## Crystals that contain zinc: minimum direct gaps

The table below lists the minimum direct gaps of 9 crystals that contain zinc, calculated with AM05 in VASP. The crystal structures were relaxed beforehand with another method, PBEsol. The formula alone determines the mean atomic mass, so that column is not a result of the calculations.

```json
[
  {"crystal": "Zn2CdTe3", "structure": "C222", "minimum direct gap (eV)": 0.4, "mean atomic mass (u)": 104.3},
  {"crystal": "ZnHgS2", "structure": "P3m1", "minimum direct gap (eV)": 0.5, "mean atomic mass (u)": 82.5},
  {"crystal": "Zn4PbS5", "structure": "R3m", "minimum direct gap (eV)": 1.2, "mean atomic mass (u)": 62.9},
  {"crystal": "Zn4PbSe5", "structure": "R3m", "minimum direct gap (eV)": 1.2, "mean atomic mass (u)": 86.4},
  {"crystal": "Zn4PbTe5", "structure": "R3m", "minimum direct gap (eV)": 1.2, "mean atomic mass (u)": 110.7},
  {"crystal": "ZnCd3S4", "structure": "Cm", "minimum direct gap (eV)": 1.3, "mean atomic mass (u)": 66.4},
  {"crystal": "MgZnGeO4", "structure": "Imma", "minimum direct gap (eV)": 2.0, "mean atomic mass (u)": 32.3},
  {"crystal": "ZnPbSb4O12", "structure": "P-31m", "minimum direct gap (eV)": 2.2, "mean atomic mass (u)": 52.9},
  {"crystal": "ZnN2O6", "structure": "Pa-3", "minimum direct gap (eV)": 3.5, "mean atomic mass (u)": 21.0}
]
```

The minimum direct gap ranges from 0.4 eV for Zn2CdTe3 up to 3.5 eV for ZnN2O6. There is a clear tendency in the table. Crystals whose minimum direct gap is larger usually have a mean atomic mass that is lower. An exception is Zn4PbTe5: its minimum direct gap is larger than that of ZnHgS2 (1.2 eV against 0.5 eV), yet its mean atomic mass is higher (110.7 u against 82.5 u). The 3 crystals that contain oxygen have a mean minimum direct gap of 2.6 eV, the others one of 1.0 eV.